Computed bulk modulus and elastic constant C44 for crystals of the CsCl type that contain silver

Using UPET with PET-OMat-S, we computed the bulk modulus and elastic constant C44 of 9 crystals of the CsCl type that contain silver, and the table reports the results.

```
crystal  bulk modulus (GPa)  C44 (GPa)
LiAg                     39      27.51
ScAg                     77      40.80
MgAg                     62      47.26
CaAg                     36      17.54
LaAg                     48      18.68
ZnAg                     86      53.53
YAg                      64      30.70
CdAg                     71      42.18
AgPb                     47      12.94
```

In general, the bulk modulus is higher where the elastic constant C44 is higher, with some exceptions. Compared with ScAg, MgAg has a higher elastic constant C44 (47.26 GPa versus 40.80 GPa) but a bulk modulus that is lower (62 GPa versus 77 GPa), contrary to the general tendency. The highest bulk modulus in the table belongs to ZnAg (86 GPa), and the lowest to CaAg (36 GPa).